Table of volume per atom and density for crystals of space group P-3m1 that contain oxygen

This table covers 17 crystals of space group P-3m1 that contain oxygen. Its columns hold the volume per atom and density, which we obtain from PBE calculations in VASP 6.6.1. The formula gives the mean atomic mass directly, independent of the calculations.

| crystal | volume per atom (Å³) | mean atomic mass (u) | density (g/cm³) |
|---|---|---|---|
| Li2AlO | 12.28 | 14 | 1.9 |
| MgCd2O3 | 12.47 | 50 | 6.6 |
| Si4O | 13.15 | 26 | 3.2 |
| LiAl3O | 13.36 | 21 | 2.6 |
| Ga3O2 | 13.48 | 48 | 5.9 |
| Al6O | 14.50 | 25 | 2.9 |
| CdSnO2 | 15.12 | 66 | 7.2 |
| Na2Al2O | 16.56 | 23 | 2.3 |
| CdSb2O4 | 17.03 | 60 | 5.8 |
| MgBe2Te2O | 17.53 | 52 | 5.0 |
| In2TeO2 | 18.34 | 78 | 7.0 |
| SnBiO2 | 18.38 | 90 | 8.1 |
| Ta2Bi2O | 22.32 | 159 | 11.8 |
| LuYO | 23.09 | 93 | 6.7 |
| LaHfO | 23.73 | 111 | 7.8 |
| Sr3Al2O | 25.96 | 55 | 3.5 |
| Sn3Bi2O3 | 38.87 | 103 | 4.4 |

- The density and the mean atomic mass mostly go up together in this table.
- The tendency fails for MgCd2O3 against Sn3Bi2O3: the density of MgCd2O3 is higher (6.6 g/cm³ versus 4.4 g/cm³), and still its mean atomic mass is lower (50 u versus 103 u).
- Sn3Bi2O3 has heavier atoms, yet it is the less dense of the two. The reason is that its atoms take up more room, 38.87 Å³ against 12.47 Å³ for MgCd2O3. Density is the mean atomic mass divided by the volume per atom, so the extra volume outweighs the extra mass.
- Splitting the table, we find a mean density of 2.6 g/cm³ among the 5 crystals that contain aluminium and 6.6 g/cm³ among the remaining ones.

Measured volumes are usually slightly smaller than those from PBE, so the calculated densities are slightly too low.